Using GPAW, the net spin moment per atom, degree of spin polarisation near the Fermi level and density of states near the Fermi level of the 7 crystals of space group I422 collected in this table were computed with PBE.

| crystal | net moment per atom (μB) | degree of spin polarisation (%) | DOS within 0.2 eV of the Fermi level (states/eV per atom) |
|---|---|---|---|
| CoHgPb4 | 0.214 | 51.2 | 0.9 |
| TiFeSb4 | 0.363 | 28.7 | 0.7 |
| CoAuPb4 | 0.233 | 43.6 | 0.8 |
| MnCoSn4 | 0.489 | 29.6 | 0.7 |
| MnFeSn4 | 0.647 | 19.2 | 0.6 |
| MnRuSn4 | 0.485 | 23.8 | 0.5 |
| MnFeGe4 | 0.449 | 26.1 | 0.6 |

Crystals with a larger net spin moment per atom tend to have a lower degree of spin polarisation near the Fermi level. One deviation concerns MnCoSn4 and MnFeGe4, where the net spin moment per atom is larger for MnCoSn4 (0.489 μB, compared with 0.449 μB for MnFeGe4) but the degree of spin polarisation near the Fermi level of MnCoSn4 (29.6 %) is higher than that of MnFeGe4 (26.1 %).

The 4 crystals that contain manganese have a mean net spin moment per atom of 0.517 μB, compared with 0.270 μB for the rest. Across the table, the net spin moment per atom ranges from 0.214 μB for CoHgPb4 to 0.647 μB for MnFeSn4.